## Calculated change in volume per atom and distance to the site's neighbours of antimony-doped crystals

Listed below are the change in volume per atom and distance to the site's neighbours of 20 antimony-doped crystals. All values were obtained from calculations with SevenNet-l3i5 in SevenNet 0.13.0.

\begin{tabular}{lrrrr}
\hline
crystal & crystal structure & defect & change in volume (\%) & mean distance to neighbours (Å) \\
\hline
MgGeN2 & P3m1 & Sb-doped, +2\% biaxial strain in the (0001) plane, cell of 36 atoms & 0.895 & 1.95 \\
TiSiO4 & F-43m & Sb-doped, cell of 24 atoms & -3.892 & 1.98 \\
GeO2 & P4\_2/mnm & Sb-doped, −2\% biaxial strain in the (001) plane, cell of 24 atoms & 3.175 & 2.00 \\
SnO2 & P4\_2/mnm & Sb-doped, cell of 24 atoms & 1.581 & 2.08 \\
Al2NiO4 & spinel & Sb-doped, cell of 28 atoms & 4.817 & 2.14 \\
BP & wurtzite & Sb-doped, cell of 72 atoms & 1.157 & 2.20 \\
MgO & rock salt & Sb-doped, cell of 32 atoms & 6.785 & 2.32 \\
SiC & wurtzite & Sb-doped, cell of 48 atoms & 3.981 & 2.40 \\
CdS2 & Pa-3 & Sb-doped, cell of 24 atoms & 2.981 & 2.44 \\
CdCu2SiS4 & Pmn2\_1 & Sb-doped, cell of 32 atoms & 3.209 & 2.49 \\
ZnP2 & Pna2\_1 & Sb-doped, cell of 24 atoms & 3.107 & 2.54 \\
Si5Ge & P2/m & Sb-doped, cell of 24 atoms & 1.665 & 2.57 \\
SiGe3 & Pmm2 & Sb-doped, −3\% biaxial strain in the (100) plane, cell of 64 atoms & 0.425 & 2.59 \\
Al2CS & R3m & Sb-doped, cell of 28 atoms & 2.341 & 2.60 \\
Si5Sn & P3m1 & Sb-doped, cell of 24 atoms & 2.497 & 2.61 \\
Si2Ge3Sn & P3m1 & Sb-doped, cell of 24 atoms & 1.813 & 2.61 \\
Si4Ge3Sn & P3m1 & Sb-doped, cell of 32 atoms & 1.839 & 2.61 \\
Mg4Se3S & R3m & Sb-doped, cell of 32 atoms & 1.767 & 2.70 \\
LaS2 & P2\_1/c & Sb-doped, cell of 24 atoms & 3.905 & 3.15 \\
Bi & R-3m & Sb-doped, cell of 32 atoms & -0.381 & 3.31 \\
\hline
\end{tabular}

In this set of crystals, the distance to the site's neighbours shows no clear dependence on the change in volume per atom. A mean distance to the site's neighbours of 2.10 Å is found for the 5 crystals that contain oxygen, compared with 2.58 Å for the rest. Although the change in volume per atom of Sb-doped SiC (3.981 %) is close to that of Sb-doped LaS2 (3.905 %), their distance to the site's neighbours differs clearly: 2.40 Å against 3.15 Å.